### Calculated outward shift of the neighbours, defect formation energy, maximum shift of a host atom and gap between filled and empty levels, point defects in crystals that contain arsenic

The outward shift of the neighbours, defect formation energy, maximum shift of a host atom and gap between filled and empty levels given here for 7 point defects in crystals that contain arsenic came from PBEsol calculations run in VASP.

```
crystal      crystal structure                                                       defect  mean outward shift of neighbours (Å)  defect formation energy (eV)  max. shift of a host atom (Å)  gap between filled and empty levels (eV)
AlIn4SbAs4                 R3m                   As vacancy (site 4 of 4), cell of 29 atoms                                 -0.34                         2.278                           0.48                                       0.0
AlAs               zinc blende                                 As vacancy, cell of 31 atoms                                 -0.26                         4.093                           0.26                                       0.0
GaInAs2                    R3m  In-on-As antisite (next to 1 Ga and 3 In), cell of 28 atoms                                  0.10                         2.345                           0.21                                       0.0
Ga5Sb2As3                   Cm            Sb-on-As antisite (site 1 of 3), cell of 30 atoms                                  0.13                         0.423                           0.15                                       0.1
Al3In3As2P4                 Cm            Al-on-In antisite (next to 4 P), cell of 36 atoms                                 -0.14                        -0.728                           0.14                                       1.4
In4AsP3                   Amm2                           P-on-As antisite, cell of 32 atoms                                 -0.06                        -0.059                           0.07                                       0.3
Al5GaAs6                  Pmm2            Ga-on-Al antisite (site 3 of 3), cell of 24 atoms                                  0.00                         0.256                           0.00                                       1.3
```

Averaged over the 4 crystals that contain aluminium, the gap between filled and empty levels was 0.7 eV. For the remaining crystals the mean was 0.1 eV. In most pairs of crystals, the one with the higher defect formation energy had the smaller gap between filled and empty levels. The Ga-on-Al antisite in Al5GaAs6 and the P-on-As antisite in In4AsP3 did not fit this. The defect formation energy of the Ga-on-Al antisite in Al5GaAs6 was higher (0.256 eV against -0.059 eV), but its gap between filled and empty levels, 1.3 eV, was larger than the 0.3 eV of the P-on-As antisite in In4AsP3.

Only neutral defects were considered, and each energy assumes that atoms were exchanged with the pure elements.